**Calculated defect formation energy and maximum shift of a host atom for hydrogen interstitials**

The table below lists 9 hydrogen interstitials. For each crystal it gives the defect formation energy and maximum shift of a host atom. All values were calculated with PBEsol in GPAW 26.7.0.

```
crystal,crystal structure,defect,defect formation energy (eV),max. shift of a host atom (Å)
BeSe,zinc blende,"H interstitial, cell of 55 atoms",2.51,0.51
SnC,I-4m2,"H interstitial, −1.5% biaxial strain in the (001) plane, cell of 33 atoms",1.88,0.59
Na3AuS2,R-3c,"H interstitial, cell of 25 atoms",1.48,0.18
SiGe3,P-6m2,"H interstitial, cell of 33 atoms",1.36,0.51
Si3Ge,Imm2,"H interstitial, +1% biaxial strain in the (010) plane, cell of 33 atoms",1.25,0.44
Si4Ge5Sn,I-4,"H interstitial, cell of 41 atoms",1.23,0.50
Se,P3_121,"H interstitial, cell of 28 atoms",0.98,0.38
InN,rock salt,"H interstitial, cell of 33 atoms",0.98,0.23
TiAl3,I4/mmm,"H interstitial, cell of 37 atoms",0.00,0.06
```

Now compare the defect formation energy with the maximum shift of a host atom. Crystals with a higher defect formation energy mostly have a larger maximum shift of a host atom as well. This is a tendency, not a strict rule. The trend has exceptions, and the H interstitial in Na3AuS2 and the H interstitial in Si4Ge5Sn are one example. The H interstitial in Na3AuS2 has a higher defect formation energy than the H interstitial in Si4Ge5Sn (1.48 eV versus 1.23 eV). Still, the maximum shift of a host atom of the H interstitial in Na3AuS2 is smaller (0.18 Å versus 0.50 Å). Which crystal has the highest defect formation energy? The answer is the H interstitial in BeSe, with 2.51 eV. The lowest defect formation energy is found for the H interstitial in TiAl3, with 0.00 eV.

Two points about the defects. They carry no charge. Their energies are for atoms exchanged with the pure elements.